## Computed density of states near the Fermi level and maximum atomic spin moment of selected films that contain cobalt

We calculated the density of states near the Fermi level and maximum atomic spin moment of 9 films that contain cobalt with PBE, using SIESTA 5.4.2. The results are summarized in the table. The crystal structures had been relaxed with PBEsol before these calculations.

```
crystal,crystal structure,film,DOS within 0.2 eV of the Fermi level (states/eV per atom),max. spin moment of an atom (μB)
FeCo3Si4(001),–,"9 Å, Fe at the surface",0.745,1.344
AlCo(10-10),R-3m,3.9 Å,1.036,1.389
CoCu3(001),Cmcm,3.5 Å,1.085,1.697
CoRh(10-11),R-3m,6.7 Å,1.498,1.800
Co2NiCu(100),I4/mmm,5.1 Å,1.441,1.910
CoNiPdPt(110),P4mm,7.5 Å,1.317,2.068
FeCo2Ni2(100),C2/m,3.5 Å,1.338,2.813
Mn2CoNi(110),P4/mmm,8.1 Å,1.089,3.541
MnCoNiPd(110),Pmm2,6.3 Å,0.892,3.961
```

No clear trend links the maximum atomic spin moment to the density of states near the Fermi level in the data shown. The density of states near the Fermi level is highest for CoRh(10-11) and lowest for FeCo3Si4(001), with values of 1.498 states/eV per atom and 0.745 states/eV per atom.